Computed distance to the site's neighbours, change in volume per atom and substitution energy of point defects in crystals that contain copper

This memo covers 13 point defects in crystals that contain copper. For each one the table gives distance to the site's neighbours, change in volume per atom and substitution energy, as calculated with SevenNet-l3i5 in SevenNet.

| crystal | crystal structure | defect | mean distance to neighbours (Å) | change in volume (%) | substitution energy (eV) |
|---|---|---|---|---|---|
| SrCu2S2 | I4/mmm | N-doped, cell of 25 atoms | 2.0350 | -1.38 | 2.572 |
| AlCuIr | Pmmm | Ag-doped, cell of 24 atoms | 2.8914 | 1.91 | 0.329 |
| Al8Cu3Ru | C222 | Zn-doped, cell of 36 atoms | 2.6283 | 1.04 | 0.808 |
| AlCu2BS4 | I-4 | Sn-doped, cell of 32 atoms | 2.4737 | 1.91 | 2.103 |
| CoCu2SnS4 | I-42m | Cr-doped, cell of 32 atoms | 2.3646 | 0.92 | -0.271 |
| Cu2Sb | P4/nmm | Mg-doped, cell of 24 atoms | 2.7912 | 2.30 | -0.113 |
| CuInS2 | I-42d | Ta-doped, cell of 32 atoms | 2.3670 | 2.72 | 1.717 |
| GaCuSe2 | I-42d | Ag-doped, cell of 32 atoms | 2.6075 | 1.73 | 0.281 |
| CuI | zinc blende | Te-doped, cell of 32 atoms | 2.5094 | 0.22 | 0.405 |
| GaCuHg2Te4 | I-4 | Mg-doped, cell of 40 atoms | 2.8062 | 1.50 | -1.252 |
| Cu3TeS3Cl | R3m | Se-doped, +0.8% biaxial strain in the (0001) plane, cell of 32 atoms | 2.3954 | -0.25 | 1.030 |
| CuO | P4_2/mmc | N-doped, cell of 32 atoms | 1.9133 | -0.34 | 2.835 |
| ZrCuSiP | P4/nmm | Zn-doped, cell of 32 atoms | 2.5295 | 0.78 | 0.556 |

Sorting by distance to the site's neighbours mostly sorts by substitution energy in reverse: crystals with a larger distance to the site's neighbours generally show a lower substitution energy. Zn-doped Al8Cu3Ru goes against this: its distance to the site's neighbours is larger than that of Cr-doped CoCu2SnS4 (2.6283 Å against 2.3646 Å), yet its substitution energy is higher (0.808 eV against -0.271 eV). The highest substitution energy in the table belongs to N-doped CuO, at 2.835 eV, and the lowest to Mg-doped GaCuHg2Te4, at -1.252 eV. Defect energies are for neutral defects, with atoms exchanged with the pure elements.